For 9 crystals of space group Imm2, I ran LDA calculations in CP2K and collected the band gap and mean nearest-neighbour distance in the table below.

```
crystal     band gap (eV)  mean nearest-neighbour distance (Å)
Si2Ge3Sn              0.3                                2.402
Si2Sn                 0.3                                2.409
Cd2HgS3               0.3                                2.513
AlGa4Sb5              0.4                                2.624
AlGa2SbAs2            0.5                                2.481
GaIn4P5               0.6                                2.454
AlGa2SbP2             0.7                                2.408
Al2InSb3              1.0                                2.661
AlGa2N3               2.6                                1.894
```

I could not find a consistent link between the mean nearest-neighbour distance and the band gap in these data.